Table of defect formation energy and outward shift of the neighbours for tungsten vacancies

The table lists the defect formation energy and outward shift of the neighbours of 10 tungsten vacancies. All values were calculated with rVV10 in the unnamed plane-wave code.

| crystal | crystal structure | defect | defect formation energy (eV) | mean outward shift of neighbours (Å) |
|---|---|---|---|---|
| WMoTe4 | P-6m2 | W vacancy, cell of 23 atoms | 1.98 | −0.062 |
| WMoTe2Se2 | P3m1 | W vacancy (site 1 of 2), cell of 35 atoms | 2.65 | −0.018 |
| WMoS4 | P-3m1 | W vacancy, cell of 35 atoms | 5.15 | −0.001 |
| W3MoS8 | P-6m2 | W vacancy (site 1 of 2), cell of 35 atoms | 5.16 | −0.001 |
| WSe2 | P6_3/mmc | W vacancy, cell of 23 atoms | 4.07 | 0.004 |
| NbW3Se8 | P-6m2 | W vacancy (site 2 of 2), cell of 35 atoms | 4.18 | 0.014 |
| W4Te7Se | P3m1 | W vacancy (site 4 of 4), cell of 35 atoms | 2.51 | 0.024 |
| WTeSe | Cm | W vacancy (next to 2 Se and 4 Te), cell of 23 atoms | 2.06 | 0.025 |
| WMoSe2S2 | P3m1 | W vacancy (next to 6 S), cell of 35 atoms | 4.79 | 0.035 |
| WTeS | P-6m2 | W vacancy (next to 6 S), cell of 35 atoms | 4.19 | 0.199 |

In this table, the outward shift of the neighbours and the defect formation energy show no clear relation. These defects are uncharged. Their energies refer to atoms exchanged with the pure elements.